Films that contain iron: density of states near the Fermi level, work function and maximum atomic spin moment

The table lists the calculated density of states near the Fermi level, work function and maximum atomic spin moment of 7 films that contain iron, obtained with r2SCAN+rVV10 in VASP 6.6.1. The crystal structures were relaxed beforehand with PBE.

```
crystal          crystal structure                     film  DOS within 0.2 eV of the Fermi level (states/eV per atom)  work function (eV)  max. spin moment of an atom (μB)
Fe2As(100)                  P4/nmm                    3.7 Å                                                      0.725               4.732                               2.8
Fe3Ni2(001)                   C2/m                   16.5 Å                                                      0.801               4.556                               3.0
Fe3Co2Ni(010)                 Cmmm                    5.8 Å                                                      0.800               4.887                               3.1
Fe3Co(110)                   Fm-3m                    6.0 Å                                                      0.715               4.925                               3.0
MnFeNi4Si2(110)                  –   8 Å, Fe at the surface                                                      0.637               4.789                               3.7
Nb5Fe2(001)                      –  12 Å, Fe at the surface                                                      1.028               4.337                               2.9
Fe4Co(001)                  I4/mmm                    7.1 Å                                                      1.072               3.842                               3.1
```

No consistent connection between density of states near the Fermi level and maximum atomic spin moment appears in the table. Of the crystals listed, MnFeNi4Si2(110) has the largest maximum atomic spin moment (3.7 μB) and Fe2As(100) the smallest maximum atomic spin moment (2.8 μB).